## Sheets that contain sulfur: minimum direct gap and electron affinity

The table below collects the minimum direct gap and electron affinity of 18 sheets that contain sulfur, all of them calculated with HSE06@PBE in GPAW. The geometries on which these values rest were obtained earlier by relaxation with PBE+D3(BJ).

```
crystal,form,minimum direct gap (eV),electron affinity (eV)
Li3AlGa2S6,3 layers,3.2,4.32
ZrS2,5 layers,2.7,4.97
In2S3,3 layers,1.6,5.83
Zr3HfS8,2 layers,2.0,4.92
GaIn3Se3S,2 layers,1.8,4.34
Bi2Se2S,2 layers,0.9,4.92
Bi2S2O,2 layers,0.9,4.34
Hf2SnS6,2 layers,2.5,5.18
PtS2,"turned 180°, S over S",2.3,4.47
HfPtS4,single layer,2.0,4.92
Pd3P2S8,2 layers,2.9,4.47
Au2WS4,2 layers,1.8,3.93
ZnPS3,single layer,3.7,3.34
WS2,"parallel, S over S",2.5,3.52
InS,"turned 180°, S over a hollow",2.1,4.48
Ga3Se2S,2 layers,2.4,3.62
SnS2,"turned 180°, S over Sn",2.5,5.07
GeS2,3 layers,2.5,4.08
```

If one sets the electron affinity against the minimum direct gap, no consistent pattern emerges for these crystals. A mean electron affinity of 5.01 eV is found for the 3 crystals that contain hafnium, and of 4.38 eV for the rest. The electron affinities range from 3.34 eV for ZnPS3 up to 5.83 eV for In2S3.